### Calculated shear modulus, transverse speed of sound and elastic constant C44: crystals that contain lutetium

Here 10 crystals that contain lutetium are listed with shear modulus, transverse speed of sound and elastic constant C44. These values were calculated in the unnamed code with PBEsol.

| crystal | structure | shear modulus (GPa) | transverse speed of sound (km/s) | C44 (GPa) |
|---|---|---|---|---|
| LuRu3Si2 | P6/mmm | 87.74 | 3.030 | 113 |
| Lu2ScAlO6 | P-6m2 | 79.67 | 3.351 | 100 |
| Lu2GaInO6 | P-6m2 | 66.38 | 2.848 | 80 |
| Lu2O3 | R-3c | 72.73 | 2.718 | 75 |
| LuHO2 | Pa-3 | 76.71 | 2.978 | 74 |
| LuPt4P2 | P4_2/mnm | 49.19 | 1.794 | 56 |
| LuAu2 | I4/mmm | 49.37 | 1.738 | 51 |
| Lu2CdSiO6 | R-3 | 55.41 | 2.553 | 44 |
| Lu4Zn2CuIr | R-3m | 45.66 | 1.970 | 40 |
| LuS | rock salt | 50.56 | 2.344 | 23 |

At 87.74 GPa, LuRu3Si2 has the highest shear modulus in the table. At the other end stands Lu4Zn2CuIr, with 45.66 GPa. The table shows a tendency. As the shear modulus grows, the transverse speed of sound mostly grows as well. Compare LuAu2 with Lu4Zn2CuIr. The shear modulus of LuAu2 is higher: 49.37 GPa against 45.66 GPa. The transverse speed of sound of LuAu2 is lower: 1.738 km/s against 1.970 km/s. In the table, 5 crystals contain oxygen. Their mean shear modulus is 70.18 GPa, against 56.50 GPa for the rest.